17 crystals of space group Im-3 are listed below with their formation energy and lattice parameter a. All values were calculated with PBE+U in VASP.

```
crystal      formation energy (eV/atom)  a (Å)
CaMn3Ni4O12                       -1.57  7.367
NaMn3Co4O12                       -1.52  7.292
RbMn7O12                          -1.90  7.522
CaMn4Cu3O12                       -1.73  7.399
LaCo3Rh4O12                       -1.57  7.521
Mn4Ni3AuO12                       -1.31  7.382
Mn4Co3HgO12                       -1.50  7.441
Mn4Fe3AgO12                       -1.57  7.456
NdMn4Cu3O12                       -1.84  7.457
SmMn4Cu3O12                       -1.85  7.441
CaNi3Pt4O12                       -1.21  7.611
SrMn4Cu3O12                       -1.71  7.448
MgCr7O12                          -2.15  7.443
Gd12Co6Sn                         -0.22  9.831
NaTi4Ni3O12                       -2.57  7.457
DyMn4Co3O12                       -1.95  7.427
BaMn4Cu3O12                       -1.67  7.515
```

For Gd12Co6Sn the formation energy is -0.22 eV/atom, the highest formation energy listed. For NaTi4Ni3O12 it is -2.57 eV/atom, the lowest formation energy listed. The lattice parameter a and the formation energy show no consistent connection here.

Down the group, in the series CaMn4Cu3O12 -1.73 eV/atom, SrMn4Cu3O12 -1.71 eV/atom, BaMn4Cu3O12 -1.67 eV/atom, the formation energy increases step by step. The lattice parameter a of CaMn3Ni4O12 and of NaTi4Ni3O12 is almost equal, 7.367 Å against 7.457 Å. The formation energy is not: -1.57 eV/atom against -2.57 eV/atom.

Calculations of this kind say nothing about synthesis. Some of the crystals listed exist only on paper.